The table below listed the outward shift of the neighbours, density of states near the Fermi level and defect formation energy of 7 point defects in crystals that contain tellurium, all calculated with r2SCAN+rVV10 in the unnamed code.

| crystal | crystal structure | defect | mean outward shift of neighbours (Å) | DOS within 0.4 eV of the Fermi level (states/eV per atom) | defect formation energy (eV) |
|---|---|---|---|---|---|
| ReMo3Te8 | Pmm2 | Mo-on-Te antisite (site 4 of 4), cell of 24 atoms | −0.16 | 0.4 | 4.4 |
| ZrMoTe4 | P2_1/m | Zr vacancy, cell of 23 atoms | −0.07 | 0.5 | 4.7 |
| GaGe3BiTe6 | R3m | Ge vacancy (site 2 of 3), cell of 32 atoms | −0.02 | 0.3 | 0.8 |
| ReMo3TeS7 | P3m1 | Re-on-Mo antisite (site 1 of 3), cell of 36 atoms | −0.02 | 0.4 | 1.9 |
| V2Mo2Te7Se | P3m1 | Te vacancy (site 6 of 7), cell of 35 atoms | 0.49 | 0.2 | 0.4 |
| FeTe | P4/nmm | Fe vacancy, cell of 31 atoms | −0.04 | 0.5 | 0.5 |
| W2Mo2Te7Se | Pm | W vacancy (next to 1 Se, 5 Te and 2 W), cell of 23 atoms | 0.04 | 0.4 | 1.6 |

- On the whole, the defect formation energy was lower where the outward shift of the neighbours was larger.
- One exception was the W vacancy in W2Mo2Te7Se. Its outward shift of the neighbours of 0.04 Å was larger than the −0.04 Å of the Fe vacancy in FeTe, but its defect formation energy of 1.6 eV was higher than the 0.5 eV of the Fe vacancy in FeTe.
- Of all entries, the Te vacancy in V2Mo2Te7Se had the largest outward shift of the neighbours (0.49 Å) and the Mo-on-Te antisite in ReMo3Te8 the smallest outward shift of the neighbours (−0.16 Å).

The defects carried no charge. Their energies assumed that atoms were exchanged with the pure elements.